This table holds maximum atomic spin moment and density for 7 crystals of space group R3m that contain nickel. The values come from PBE calculations in VASP. No calculation enters the mean atomic mass, which follows from the formula.

\begin{tabular}{lrrr}
\hline
crystal & max. spin moment of an atom (μB) & density (g/cm³) & mean atomic mass (u) \\
\hline
Mn2NiAuBi2 & 4.09 & 10.12 & 130.6 \\
Mn2NiAuSb2 & 4.05 & 8.54 & 101.5 \\
Mn2NiAuAs2 & 4.03 & 8.16 & 85.9 \\
InFeCo4NiSb & 2.86 & 9.22 & 73.4 \\
Fe2CoNi & 2.55 & 8.36 & 57.3 \\
FeCo2Ni & 2.44 & 8.73 & 58.1 \\
Co2NiRu & 1.71 & 9.78 & 69.4 \\
\hline
\end{tabular}

- Mean atomic mass and maximum atomic spin moment mostly rise together here.
- One exception: Co2NiRu has a higher mean atomic mass than Fe2CoNi (69.4 u against 57.3 u), while its maximum atomic spin moment is smaller (1.71 μB against 2.55 μB).
- Mn2NiAuBi2 has the largest maximum atomic spin moment in the table (4.09 μB), and Co2NiRu has the smallest (1.71 μB).